Table of volume per atom and electron–phonon coupling constant for crystals of space group Pm-3n

The data set covers 9 crystals of space group Pm-3n. For each of them the volume per atom and electron–phonon coupling constant were calculated in the unnamed code with PBEsol, and the results are listed in the table.

| crystal | volume per atom (Å³) | electron–phonon coupling λ |
|---|---|---|
| Mo | 15.586 | 0.44 |
| AlMo3 | 14.890 | 0.30 |
| Mo3Si | 14.346 | 0.41 |
| Mo3Sn | 16.228 | 0.44 |
| Ta3Ir | 16.719 | 0.25 |
| Mo3Ge | 14.780 | 0.46 |
| Nb3Rh | 16.659 | 0.76 |
| Ti3Pd | 15.582 | 0.75 |
| AlCu3 | 12.137 | 0.35 |

Of all entries, Nb3Rh has the largest electron–phonon coupling constant, at 0.76, while Ta3Ir has the smallest electron–phonon coupling constant, at 0.25. The electron–phonon coupling constants do not follow the volumes per atom in any clear way across this set. The electron–phonon coupling constant follows no single direction through the series Mo3Si 0.41, Mo3Ge 0.46, Mo3Sn 0.44, in which only one element changes, going down its group.